### Data on Fermi velocities for crystals of space group P-3m1 that contain nitrogen

The table lists the Fermi velocities of 6 crystals of space group P-3m1 that contain nitrogen, calculated with LDA in FLEUR. The crystal structures were relaxed beforehand with PBE. The mean atomic mass requires no calculation, as the formula determines it.

| crystal | mean atomic mass (u) | mean Fermi velocity (×10⁵ m/s) |
|---|---|---|
| Ti2CN | 30.44 | 3.662 |
| ZrAlN2 | 36.55 | 6.944 |
| ZrMoN2 | 53.80 | 3.372 |
| ZrRuN2 | 55.08 | 2.242 |
| ZrWN2 | 75.77 | 3.578 |
| WMoN2 | 76.95 | 7.308 |

WMoN2 has the highest Fermi velocity in the table at 7.308 ×10⁵ m/s, while ZrRuN2 has the lowest at 2.242 ×10⁵ m/s. The mean atomic mass and the Fermi velocity show no clear relation in this table. Although ZrWN2 and WMoN2 share almost the same mean atomic mass (75.77 u, 76.95 u), their Fermi velocities differ clearly, at 3.578 ×10⁵ m/s and 7.308 ×10⁵ m/s.